Calculated density of states near the Fermi level and Fermi velocity of crystals that contain gallium

Calculations with PBEsol, run in FLEUR MaX-R8.1, provide the density of states near the Fermi level and Fermi velocity of the 6 crystals that contain gallium below. The geometries rest on a prior relaxation with LDA, a different method from the one used for the values. The formula of each crystal fixes its mean atomic mass, so this column is not a calculated result.

| crystal | structure | mean atomic mass (u) | DOS within 0.2 eV of the Fermi level (states/eV per atom) | mean Fermi velocity (×10⁵ m/s) |
|---|---|---|---|---|
| GaBi | R-3m | 139.35 | 0.53 | 12.1 |
| GaBi | NiAs type | 139.35 | 0.56 | 9.1 |
| GaBi | CsCl type | 139.35 | 0.55 | 12.5 |
| MnGa2Co | Heusler | 63.33 | 1.53 | 1.5 |
| MnCrGa2 | Heusler | 61.59 | 0.65 | 3.5 |
| GaSi | I-4m2 | 48.90 | 0.41 | 11.9 |

No crystal here exceeds GaBi (CsCl type) in Fermi velocity (12.5 ×10⁵ m/s), and none falls below MnGa2Co (1.5 ×10⁵ m/s). The Fermi velocity and the density of states near the Fermi level mostly run in opposite directions: a higher Fermi velocity usually comes with a lower density of states near the Fermi level. Compared with GaSi, GaBi (CsCl type) has a higher Fermi velocity (12.5 ×10⁵ m/s against 11.9 ×10⁵ m/s) and still a density of states near the Fermi level that is higher (0.55 states/eV per atom against 0.41 states/eV per atom).